## Computed effective hole mass, minimum direct gap, volume per atom and effective electron mass in a set of crystals of three elements

Calculations with PBEsol in VASP 6.6.1 gave the effective hole mass, minimum direct gap, volume per atom and effective electron mass of 10 crystals of three elements, which are collected in the table.

| crystal | structure | hole mass (mₑ) | minimum direct gap (eV) | volume per atom (Å³) | electron mass (mₑ) |
|---|---|---|---|---|---|
| Sc5InN6 | P2/m | 0.415 | 0.423 | 11.43 | 0.247 |
| Mg2TeS | P4/mmm | 0.350 | 1.228 | 21.84 | 0.260 |
| Y3Ga2N5 | C2/m | 0.490 | 1.724 | 12.88 | 0.390 |
| CuBSe2 | I-42d | 0.329 | 1.356 | 16.61 | 0.422 |
| AlC2N | P222_1 | 0.465 | 0.504 | 8.06 | 0.552 |
| Zr2SiN4 | I-42d | 1.055 | 1.439 | 12.47 | 0.589 |
| YInN2 | P-3m1 | 0.437 | 0.989 | 13.43 | 0.302 |
| Ga4SiO8 | C2/m | 3.382 | 2.616 | 10.55 | 0.295 |
| BaBeTe2 | R-3m | 0.178 | 0.895 | 29.28 | 0.368 |
| Si3SnO8 | P2/m | 1.321 | 2.982 | 8.88 | 0.412 |

Among these crystals the minimum direct gap is largest for Si3SnO8 (2.982 eV) and smallest for Sc5InN6 (0.423 eV). As a tendency, the crystals whose effective hole mass is larger also show a larger minimum direct gap. AlC2N and CuBSe2 do not follow the tendency. The effective hole mass is 0.465 mₑ for AlC2N and 0.329 mₑ for CuBSe2, so larger for AlC2N, while the minimum direct gap of AlC2N (0.504 eV) is smaller than that of CuBSe2 (1.356 eV). The 3 crystals that contain silicon have a mean minimum direct gap of 2.346 eV. The others have a mean of 1.017 eV.